**Net spin moment per atom and band gap on the k-point mesh: calculated values for crystals of space group C2/m that contain oxygen**

This table gives calculated values of the net spin moment per atom and band gap on the k-point mesh for 15 crystals of space group C2/m that contain oxygen, obtained with r2SCAN in VASP. The structures were not relaxed with the method used here but were obtained earlier with PBE+U. A gap below 0.1 eV counts as zero.

```json
[
  {"crystal": "RbK2FeO3", "net moment per atom (μB)": 0.000, "gap on the k-point mesh (eV)": 2.1},
  {"crystal": "Rb2CoTe2O6", "net moment per atom (μB)": 0.000, "gap on the k-point mesh (eV)": 1.9},
  {"crystal": "Li3NbCo4O8", "net moment per atom (μB)": 0.000, "gap on the k-point mesh (eV)": 1.2},
  {"crystal": "Cs4K2Ni2O5", "net moment per atom (μB)": 0.000, "gap on the k-point mesh (eV)": 1.1},
  {"crystal": "K3Fe2SbO6", "net moment per atom (μB)": 0.000, "gap on the k-point mesh (eV)": 0.8},
  {"crystal": "KLi7Mn2O6", "net moment per atom (μB)": 0.000, "gap on the k-point mesh (eV)": 0.8},
  {"crystal": "Mg3VNi3O8", "net moment per atom (μB)": 0.467, "gap on the k-point mesh (eV)": 0.6},
  {"crystal": "Cs2Co2Sb2O7", "net moment per atom (μB)": 0.000, "gap on the k-point mesh (eV)": 0.5},
  {"crystal": "Cs2Ti4Cr2O13", "net moment per atom (μB)": 0.190, "gap on the k-point mesh (eV)": 0.4},
  {"crystal": "Rb4MnNi2O6", "net moment per atom (μB)": 0.385, "gap on the k-point mesh (eV)": 0.1},
  {"crystal": "Li4TiNi3O8", "net moment per atom (μB)": 0.250, "gap on the k-point mesh (eV)": 0.0},
  {"crystal": "VMn2MoO8", "net moment per atom (μB)": 0.750, "gap on the k-point mesh (eV)": 0.0},
  {"crystal": "MnSbO3", "net moment per atom (μB)": 0.800, "gap on the k-point mesh (eV)": 0.0},
  {"crystal": "Na4FeNi2O6", "net moment per atom (μB)": 0.308, "gap on the k-point mesh (eV)": 0.0},
  {"crystal": "Ti2Cr2Bi2O11", "net moment per atom (μB)": 0.235, "gap on the k-point mesh (eV)": 0.0}
]
```

In most of the table, where the band gap on the k-point mesh is larger, the net spin moment per atom is smaller. The tendency does not hold for Mg3VNi3O8 and Ti2Cr2Bi2O11. The band gap on the k-point mesh of Mg3VNi3O8, 0.6 eV, is larger than that of Ti2Cr2Bi2O11, 0.0 eV, but its net spin moment per atom, 0.467 μB, is larger than the 0.235 μB of Ti2Cr2Bi2O11. The mean net spin moment per atom is 0.484 μB for the 4 crystals that contain manganese and 0.132 μB for all others.